The table lists the Poisson's ratio and volume per atom of 7 crystals of space group Cm that contain sulfur, all calculated with SevenNet-l3i5+D3(BJ) in SevenNet.

\begin{tabular}{lrr}
\hline
crystal & Poisson's ratio & volume per atom (Å³) \\
\hline
Mo4Te3SeS4 & 0.36 & 20.0 \\
Mg7ZnTeSeS6 & 0.37 & 23.5 \\
MgCd2HgS4 & 0.39 & 24.7 \\
GaIn3Se3S & 0.33 & 27.7 \\
In6Te4SeS & 0.31 & 29.1 \\
In6Te3Se2S & 0.29 & 29.1 \\
In6Te5S & 0.31 & 30.0 \\
\hline
\end{tabular}

The largest volume per atom in the table, 30.0 Å³, was found for In6Te5S. The smallest, 20.0 Å³, was found for Mo4Te3SeS4. Where the Poisson's ratio was higher, the volume per atom was usually smaller. One counterexample was MgCd2HgS4, whose Poisson's ratio of 0.39 was higher than that of Mo4Te3SeS4, at 0.36. Its volume per atom, 24.7 Å³, was nevertheless larger than the 20.0 Å³ found for Mo4Te3SeS4. Splitting the table into the 4 crystals that contain indium and the rest gave mean volumes per atom of 29.0 Å³ and 22.7 Å³.